The table lists the maximum atomic spin moment and gap between filled and empty levels of 12 gallium vacancies in crystals that contain nitrogen, calculated with PBE in Quantum ESPRESSO.

| crystal | crystal structure | defect | max. spin moment of an atom (μB) | gap between filled and empty levels (eV) |
|---|---|---|---|---|
| Ga2InN3 | P3m1 | Ga vacancy (site 4 of 4), cell of 35 atoms | 0.49 | 0.00 |
| AlGa4InN6 | P3m1 | Ga vacancy (site 1 of 4), cell of 35 atoms | 0.52 | 0.00 |
| GaIn2N3 | P3m1 | Ga vacancy (site 1 of 2), cell of 35 atoms | 0.52 | 0.00 |
| Al2Ga3InN6 | P3m1 | Ga vacancy (site 2 of 3), cell of 35 atoms | 0.54 | 0.03 |
| Ga3AlN4 | Cm | Ga vacancy (site 3 of 6), cell of 31 atoms | 0.51 | 0.03 |
| Ga5InN6 | Pm | Ga vacancy (site 2 of 5), cell of 23 atoms | 0.53 | 0.05 |
| Ga3InN4 | P6_3mc | Ga vacancy, cell of 31 atoms | 0.53 | 0.14 |
| Al3Ga2InN6 | Cm | Ga vacancy (site 1 of 2), cell of 35 atoms | 0.46 | 0.17 |
| Al2GaInN4 | Pm | Ga vacancy, cell of 31 atoms | 0.47 | 0.19 |
| AlGa3InN5 | Cm | Ga vacancy (site 1 of 3), cell of 29 atoms | 0.46 | 0.36 |
| GaAl3N4 | Pm | Ga vacancy, cell of 31 atoms | 0.45 | 0.39 |
| GaAlN2 | P-4m2 | Ga vacancy, cell of 31 atoms | 0.45 | 0.44 |

- The mean gap between filled and empty levels is 0.10 eV for the 9 crystals that contain indium and 0.29 eV for all other crystals in the table.
- Crystals with a larger gap between filled and empty levels generally have a smaller maximum atomic spin moment.
- The Ga vacancy in Ga3InN4 has a larger gap between filled and empty levels than the Ga vacancy in Ga2InN3 (0.14 eV against 0.00 eV), yet its maximum atomic spin moment is larger, at 0.53 μB against 0.49 μB.